**Calculated degree of spin polarisation near the Fermi level and net spin moment per atom of crystals of three elements**

The entries in the table are the degree of spin polarisation near the Fermi level and net spin moment per atom of 13 crystals of three elements, computed with r2SCAN+rVV10 in VASP 6.6.1. The geometries entering these calculations come from an earlier relaxation with PBE+D3(BJ).

\begin{tabular}{lrr}
\hline
crystal & degree of spin polarisation (\%) & net moment per atom (μB) \\
\hline
Hf2VS6 (C2/m) & 92.5 & 0.111 \\
FeSbS4 (P3m1) & 64.0 & 0.337 \\
Fe4Te3S (I4mm) & 29.9 & 1.202 \\
V2TeS3 (P3m1) & 73.3 & 0.303 \\
VSbS4 (P-6m2) & 18.2 & 0.172 \\
VMoS4 (P-6m2) & 53.4 & 0.155 \\
VTeS (P-3m1) & 25.6 & 0.296 \\
VBiSe4 (Cm) & 8.7 & 0.107 \\
VBiSe4 (P3m1) & 42.1 & 0.183 \\
VCrS4 (P-6m2) & 41.1 & 0.153 \\
VSnTe4 (P-3m1) & 63.4 & 0.265 \\
Fe4Te3Se (P4mm) & 32.1 & 1.207 \\
HfVSe4 (P2/m) & 63.7 & 0.194 \\
\hline
\end{tabular}

If the crystals are sorted by net spin moment per atom, their degree of spin polarisation near the Fermi level shows no clear pattern. The largest net spin moment per atom in the table belongs to Fe4Te3Se (1.207 μB), the smallest to VBiSe4 (Cm) (0.107 μB). Averaged over the 10 crystals that contain vanadium, the net spin moment per atom is 0.194 μB. For the remaining crystals the mean is 0.915 μB.